For 9 crystals of space group Cm, the transverse speed of sound and Poisson's ratio were calculated with MACE-MPA-0 in MACE. The results are given in the following table. The mean atomic mass is included for reference. It is determined by the formula, not by the calculations.

| crystal | mean atomic mass (u) | transverse speed of sound (km/s) | Poisson's ratio |
|---|---|---|---|
| Ga6PN5 | 43 | 3.5 | 0.2454 |
| Si5Ge6Sn | 58 | 2.9 | 0.2799 |
| Ti2SnPb3O9 | 65 | 2.3 | 0.2823 |
| Al2Ga6As7P | 64 | 2.8 | 0.2868 |
| AlGa2In2As5 | 77 | 2.3 | 0.3088 |
| AlIn3SbAsP2 | 79 | 2.3 | 0.3153 |
| YScC3N6 | 23 | 3.6 | 0.3393 |
| Ti3VO8 | 27 | 3.9 | 0.3422 |
| BaSrSb2O6 | 56 | 2.4 | 0.3530 |

Averaged over the 3 crystals that contain arsenic, the transverse speed of sound is 2.5 km/s. For the others, the average is 3.1 km/s. As a rule, though not without exceptions, the crystals with the higher mean atomic mass are those with the lower transverse speed of sound. One exception is Si5Ge6Sn, compared with BaSrSb2O6. Although the mean atomic mass of Si5Ge6Sn is higher (58 u against 56 u), its transverse speed of sound (2.9 km/s) is higher than that of BaSrSb2O6 (2.4 km/s).

The calculations say nothing about whether these crystals can be made, and some of them have so far existed only on paper.